Films that contain indium: ionisation energy and band gap

This page collects the calculated ionisation energy and band gap of 9 films that contain indium, obtained with PBE0 in the unnamed code. Structures come from an earlier relaxation with PBE.

| crystal | crystal structure | film | ionisation energy (eV) | band gap (eV) |
|---|---|---|---|---|
| Y2ScInN4(100) | I4/mmm | 7.2 Å | 4.32 | 1.780 |
| YScInN3(100) | Imm2 | 10.0 Å | 4.60 | 1.453 |
| Ga3InSb4(11-20) | R3m | 11.2 Å | 5.18 | 1.613 |
| InAs(110) | zinc blende | 19.7 Å | 5.52 | 1.400 |
| In2CS(11-20) | R3m | 7.7 Å | 5.63 | 1.796 |
| In4P3N(11-20) | R3m | 10.2 Å | 5.93 | 1.759 |
| Ga2InAs2P(11-20) | P3m1 | 4.1 Å | 6.09 | 2.992 |
| MgAlInO4(11-20) | R3m | 6.6 Å | 7.22 | 4.010 |
| ScAl2InO6(010) | P2_1/c | 7.7 Å | 7.30 | 3.821 |

Where the ionisation energy is higher, the band gap is usually larger too. Compare InAs(110) and Y2ScInN4(100): the ionisation energy of InAs(110) is higher (5.52 eV against 4.32 eV), but its band gap is smaller (1.400 eV against 1.780 eV). ScAl2InO6(010) tops the table in ionisation energy with 7.30 eV, while Y2ScInN4(100) is at the bottom with 4.32 eV. Mean ionisation energy: 4.95 eV for the 3 crystals that contain nitrogen, 6.16 eV for the others.